We calculated the densities of 8 crystals that contain phosphorus. The method was PBE. The program was VASP 6.6.1. The results are collected in the table below. The column with the mean atomic mass needs no calculation. You can get it from the formula alone.

\begin{tabular}{lrr}
\hline
crystal & density (g/cm³) & mean atomic mass (u) \\
\hline
BP (I4cm) & 2.63 & 20.89 \\
AsP2 (P-4m2) & 2.98 & 45.62 \\
B5P (I4mm) & 1.78 & 14.17 \\
AlBSb3P2 (P4/mmm) & 5.02 & 66.43 \\
Si4P (P-1) & 3.00 & 28.66 \\
AlP2 (P6\_3mc) & 3.08 & 29.64 \\
ZrP2 (P6\_3/mmc) & 5.06 & 51.06 \\
InP (I4mm) & 5.29 & 72.90 \\
\hline
\end{tabular}

The density is highest for InP. Its value is 5.29 g/cm³. The density is lowest for B5P. Its value is 1.78 g/cm³. Now compare the density with the mean atomic mass. Crystals with a higher density mostly have a higher mean atomic mass as well. This is a tendency, not a strict rule. The trend has exceptions, and Si4P and AsP2 are one example. Si4P has a higher density than AsP2 (3.00 g/cm³ versus 2.98 g/cm³). Still, the mean atomic mass of Si4P is lower (28.66 u versus 45.62 u).

A volume calculated with PBE is usually a bit larger than the measured one. The density is then a bit too low.